Band gaps computed for crystals of space group C222

Using the unnamed code at the HSEsol level, we obtain the band gaps for 9 crystals of space group C222. The table below summarizes them. A relaxation with r2SCAN precedes these calculations and fixes the crystal structures. The column of mean atomic masses follows from the formulas and owes nothing to the calculations.

| crystal | band gap (eV) | mean atomic mass (u) |
|---|---|---|
| Si2CO6 | 7.85 | 18.24 |
| HfSi2O6 | 6.59 | 36.74 |
| Si2GeO6 | 6.59 | 24.98 |
| TiSi2O6 | 6.00 | 22.23 |
| Si2SnO6 | 5.15 | 30.10 |
| Si3Sn9O16 | 1.91 | 50.31 |
| AlGa2In3Sb6 | 0.49 | 103.45 |
| AlIn3Au2Sb6 | 0.00 | 124.66 |
| AlIn3Tl2Sb6 | 0.00 | 125.90 |

The table shows a general tendency for the mean atomic mass to drop as the band gap grows. HfSi2O6 and TiSi2O6 depart from the trend. With a band gap of 6.59 eV, HfSi2O6 exceeds TiSi2O6 (6.00 eV), yet the mean atomic mass of HfSi2O6, 36.74 u, is higher than that of TiSi2O6, 22.23 u.